### Computed mean nearest-neighbour distance and work function for films that contain sulfur

All mean nearest-neighbour distance and work function values for the 10 films that contain sulfur below were calculated in VASP 6.6.1 at the PBEsol level.

| crystal | crystal structure | film | mean nearest-neighbour distance (Å) | work function (eV) |
|---|---|---|---|---|
| Ni3S2O(001) | – | 14 Å, O at the surface | 2.089 | 5.5 |
| Cd2SeS(110) | P4/mmm | 11.1 Å | 2.690 | 5.2 |
| NbS2(001) | I4_1/amd | 7.2 Å | 2.376 | 5.1 |
| Co3Te4S2(010) | – | 9 Å, S at the surface | 2.366 | 5.0 |
| TlNi2S2(100) | I4/mmm | 3.7 Å | 2.276 | 4.7 |
| TlFeNiS2(100) | I-4m2 | 3.7 Å | 2.314 | 4.7 |
| Hf3Sb2S3(10-10) | P-62m | 12.5 Å | 2.522 | 4.4 |
| Sn2SeS(11-20) | R-3m | 6.2 Å | 2.793 | 4.2 |
| RbSmS2(11-20) | R-3m | 6.2 Å | 2.835 | 3.7 |
| ThS(110) | rock salt | 4.0 Å | 2.813 | 3.1 |

The work function and the mean nearest-neighbour distance tend to move in opposite directions: where the work function is larger, the mean nearest-neighbour distance is mostly smaller. Cd2SeS(110) and TlNi2S2(100) go against this: Cd2SeS(110) has the larger work function of the two (5.2 eV against 4.7 eV), yet its mean nearest-neighbour distance is larger (2.690 Å against 2.276 Å). The work function ranges from 3.1 eV for ThS(110) up to 5.5 eV for Ni3S2O(001).